# Computed minimum direct gap, ionisation energy, surface energy and electron affinity for films that contain zinc

We ran PBE calculations in GPAW for 15 films that contain zinc. The table shows the resulting minimum direct gap, ionisation energy, surface energy and electron affinity.

```
crystal	crystal structure	film	minimum direct gap (eV)	ionisation energy (eV)	surface energy (J/m²)	electron affinity (eV)
ZnCdSe2(11-20)	P3m1	8.4 Å	1.7	5.84	0.208	4.12
ZnS2(001)	Pa-3	12.0 Å	1.9	5.18	0.187	3.80
MgZnTe2(11-20)	P3m1	8.9 Å	2.2	5.61	0.225	3.39
ZnCd2S3(100)	I-4m2	4.1 Å	2.2	5.94	0.289	3.79
ZnAg2SiSe4(100)	I-4	9.0 Å	1.5	5.63	0.360	4.32
MgZn2CdS4(11-20)	P3m1	7.9 Å	2.4	6.15	0.369	3.77
ZnGeAs2(110)	I-42d	6.1 Å	0.4	5.02	0.592	4.84
ZnGeSeC(11-20)	R3m	5.3 Å	0.5	4.65	0.427	4.33
ZnBi(010)	Pbca	4.1 Å	1.1	4.29	0.196	3.50
ZnCd2Te3(11-20)	P3m1	6.9 Å	1.5	5.30	0.215	3.77
ZnHg2Te2Se(100)	I-4m2	6.7 Å	0.8	5.10	0.181	4.25
Zn3CdHg2Se6(010)	Cm	19.0 Å	0.7	5.48	0.166	4.81
Ba2ZnMoO6(110)	Fm-3m	11.6 Å	1.9	5.42	0.687	3.52
MgZnO2(100)	Pmmn	7.6 Å	0.6	4.82	1.763	4.32
ZnSe2(110)	Pa-3	9.0 Å	0.9	5.22	0.274	4.36
```

The electron affinity and the surface energy show no clear relation in this table. MgZnO2(100) and ZnSe2(110) match closely in electron affinity, at 4.32 eV and 4.36 eV. In surface energy they differ clearly, at 1.763 J/m² and 0.274 J/m².